Computed values of distance to the site's neighbours and change in volume per atom for silicon-doped crystals

In the table that follows, 11 silicon-doped crystals are listed together with their distance to the site's neighbours and change in volume per atom, as calculated with PET-OMAD-S in UPET.

| crystal | crystal structure | defect | mean distance to neighbours (Å) | change in volume (%) |
|---|---|---|---|---|
| Al3GaAs2N2 | R3m | Si-doped, cell of 32 atoms | 2.332 | 4.73 |
| GaAlAs2 | Cm | Si-doped, −0.8% biaxial strain in the (100) plane, cell of 32 atoms | 2.389 | 0.14 |
| GaAs | zinc blende | Si-doped, cell of 32 atoms | 2.378 | -0.09 |
| Zn3Al2Pt3 | Pm | Si-doped, cell of 32 atoms | 2.715 | -0.13 |
| Ga7SbAs3P3 | Imm2 | Si-doped, cell of 28 atoms | 2.380 | -0.18 |
| Ag | hcp | Si-doped, cell of 36 atoms | 2.837 | -0.39 |
| HfTiGa4 | I-4m2 | Si-doped, cell of 24 atoms | 2.825 | -0.54 |
| AlGa4AsP4 | R3m | Si-doped, cell of 30 atoms | 2.293 | -0.55 |
| Al3NiCu | P3m1 | Si-doped, cell of 30 atoms | 2.632 | -0.60 |
| ZnGeO3 | R-3 | Si-doped, cell of 40 atoms | 1.811 | -1.11 |
| AlIn4Sb2P3 | R3m | Si-doped, cell of 30 atoms | 2.472 | -1.61 |

The distance to the site's neighbours and the change in volume per atom do not appear to be related in any clear way for the crystals listed here. A mean change in volume per atom of 0.81 % is obtained for the 5 crystals that contain arsenic, as compared with -0.73 % for the others.